Films with (001) faces and their mean nearest-neighbour distance and surface energy

This table holds the mean nearest-neighbour distance and surface energy of 11 films with (001) faces. The numbers come from SevenNet-l3i5+D3(BJ) calculations run in SevenNet 0.13.0.

| crystal | crystal structure | film | mean nearest-neighbour distance (Å) | surface energy (J/m²) |
|---|---|---|---|---|
| ZrTiO4(001) | C2/m | 21.7 Å | 1.939 | 1.353 |
| KF(001) | rock salt | 13.6 Å | 2.660 | 0.339 |
| CdAs(001) | Pbca | 8.2 Å | 2.563 | 0.597 |
| HfPdSi(001) | Pnma | 11.3 Å | 2.545 | 2.641 |
| ReTeS(001) | F-43m | 5.0 Å | 2.449 | 0.844 |
| ZrO2(001) | rutile | 6.5 Å | 1.976 | 1.595 |
| Al2O3(001) | C2/m | 5.4 Å | 1.756 | 1.267 |
| Ba2PbO4(001) | I4/mmm | 13.4 Å | 2.335 | 0.713 |
| TiO2(001) | I4_1/amd | 7.2 Å | 1.947 | 1.314 |
| Li2CO3(001) | C2/c | 8.7 Å | 1.493 | 0.370 |
| HfO2(001) | Pbca | 5.0 Å | 2.012 | 1.814 |

The mean nearest-neighbour distance is largest for KF(001) (2.660 Å) and smallest for Li2CO3(001) (1.493 Å). Mean nearest-neighbour distance and surface energy seem unrelated in this set of crystals. Neither follows the other in a clear way. Compare CdAs(001) and HfPdSi(001). The mean nearest-neighbour distance is nearly equal (2.563 Å and 2.545 Å). The surface energy, however, is 0.597 J/m² and 2.641 J/m².